For 14 crystals that contain lithium I ran PET-MAD-S 1.6+D3(BJ) calculations in UPET to get the elastic constant C13, elastic constant C44 and transverse speed of sound. The values are in the table.

```
crystal     structure  C13 (GPa)  C44 (GPa)  transverse speed of sound (km/s)
Li2AgPSe4       I-42m         31      14.78                              1.76
LiBiF4           R-3m         33      30.03                              1.80
LiIn3P2Te2      P-4m2         31      20.19                              1.99
LiAsCl6           R-3         12      11.31                              2.20
BaLiTeF        P4/nmm         28      31.33                              2.27
LiAsH6            R-3          6      16.37                              2.41
Li2GaInS4       I-42m         35      26.61                              2.60
NaLiSe         P4/nmm         17      20.86                              2.65
LiSbS2          P-3m1         22      23.63                              2.66
SrLi2HfGe2      P-62m         34      58.92                              2.77
LiGaS2          I-42d         42      36.40                              2.83
Li5Br2Cl3        R-3m         18      22.43                              2.85
Li2VBiO6           R3         71      52.49                              3.19
Li2BiSbO6          R3         87     102.56                              3.60
```

Where the transverse speed of sound is higher, the elastic constant C44 is usually higher too. The rule is not strict. Compare LiAsH6 and LiBiF4. The transverse speed of sound of LiAsH6 is higher (2.41 km/s against 1.80 km/s), and still its elastic constant C44 is lower (16.37 GPa against 30.03 GPa). Of all rows, Li2BiSbO6 shows the highest transverse speed of sound, at 3.60 km/s. The lowest transverse speed of sound belongs to Li2AgPSe4, at 1.76 km/s.